For 9 crystals that contain niobium, we calculated the Young's modulus and density with SevenNet-l3i5, using SevenNet 0.13.0. The results are collected in the table that follows.

```
crystal	Young's modulus (GPa)	density (g/cm³)
TiTa2NbC4 (Cm)	436.2	10.358
Zr2NbCN2 (Imm2)	313.3	7.204
ZrTi2Nb3N6 (P3m1)	259.6	7.062
YNbO4 (P2_1/c)	197.5	4.997
NbVC (P3m1)	187.9	6.761
NbWMo2 (P2/m)	153.2	11.789
Ca2Nb2O7 (Cmc2_1)	120.5	4.206
TiNbN2 (P3m1)	111.9	5.442
NbMnGaCo (F-43m)	50.6	8.540
```

The highest Young's modulus belongs to TiTa2NbC4 (436.2 GPa), while NbMnGaCo has the lowest (50.6 GPa). In this table, the Young's modulus and the density show no clear relation to each other.